**Calculated density of states near the Fermi level and maximum atomic spin moment of point defects in crystals that contain phosphorus**

Here we compare 7 point defects in crystals that contain phosphorus by their density of states near the Fermi level and maximum atomic spin moment. The values are not measured but calculated, with PBE in VASP. The geometries were not relaxed with the method used here but beforehand with PBEsol.

<table>
<tr><th>crystal</th><th>crystal structure</th><th>defect</th><th>DOS within 0.4 eV of the Fermi level (states/eV per atom)</th><th>max. spin moment of an atom (μB)</th></tr>
<tr><td>Cr5P4I4</td><td>P3m1</td><td>I-on-Cr antisite (site 3 of 3), cell of 26 atoms</td><td>0.35</td><td>3.19</td></tr>
<tr><td>Mn2PtRuP2</td><td>Pmn2_1</td><td>25% Co</td><td>0.50</td><td>3.07</td></tr>
<tr><td>MnCoP</td><td>Pnma</td><td>25% S</td><td>0.53</td><td>2.65</td></tr>
<tr><td>MnNiP</td><td>P-62m</td><td>As-doped, cell of 27 atoms</td><td>0.64</td><td>2.37</td></tr>
<tr><td>LiFeP</td><td>P4/nmm</td><td>Mo-doped, cell of 24 atoms</td><td>0.53</td><td>0.59</td></tr>
<tr><td>FeNiP</td><td>P-62m</td><td>11.1% As</td><td>0.63</td><td>1.36</td></tr>
<tr><td>Li2Fe2AsP</td><td>P4mm</td><td>Fe-on-As antisite, cell of 24 atoms</td><td>0.62</td><td>2.55</td></tr>
</table>

Of all the crystals listed, As-doped MnNiP has the highest density of states near the Fermi level (0.64 states/eV per atom) and the I-on-Cr antisite in Cr5P4I4 the lowest (0.35 states/eV per atom). By and large, the maximum atomic spin moment falls as the density of states near the Fermi level rises in this table, so that a higher density of states near the Fermi level usually means a smaller maximum atomic spin moment. An exception is As-doped MnNiP: its density of states near the Fermi level is higher than that of Mo-doped LiFeP (0.64 states/eV per atom against 0.53 states/eV per atom), yet its maximum atomic spin moment is larger (2.37 μB against 0.59 μB). The density of states near the Fermi level of FeNiP with 11.1% As (0.63 states/eV per atom) is close to that of the Fe-on-As antisite in Li2Fe2AsP (0.62 states/eV per atom). Their maximum atomic spin moment, however, differs clearly: 1.36 μB against 2.55 μB.